The surface energy and mean nearest-neighbour distance of films that contain bromine

Below are calculated values of the surface energy and mean nearest-neighbour distance for 10 films that contain bromine. The method is PET-MAD-S 1.6+D3(BJ), and the program is UPET.

| crystal | crystal structure | film | surface energy (J/m²) | mean nearest-neighbour distance (Å) |
|---|---|---|---|---|
| KBrO3(11-20) | R3m | 8.9 Å | 0.282 | 1.886 |
| CuAgBrCl(11-20) | P3m1 | 7.9 Å | 0.191 | 2.375 |
| LiBr(10-10) | wurtzite | 10.7 Å | 0.282 | 2.451 |
| Ag3BrCl2(100) | Immm | 8.0 Å | 0.503 | 2.655 |
| CsGeBr2Cl(010) | Cm | 4.0 Å | 0.190 | 2.658 |
| Ag2IBr(11-20) | R3m | 8.9 Å | 0.174 | 2.703 |
| RbInBr4(010) | P2_1/c | 3.6 Å | 0.249 | 2.719 |
| Cs2SnBr6(111) | Fm-3m | 18.7 Å | 0.155 | 2.880 |
| NaBr(001) | rock salt | 11.8 Å | 0.269 | 2.922 |
| K5Br2Cl3(11-20) | R-3m | 6.8 Å | 0.369 | 3.116 |

The data give no clear trend between the surface energy and the mean nearest-neighbour distance. At the top of the range in surface energy stands Ag3BrCl2(100), with 0.503 J/m². At the bottom stands Cs2SnBr6(111), with 0.155 J/m².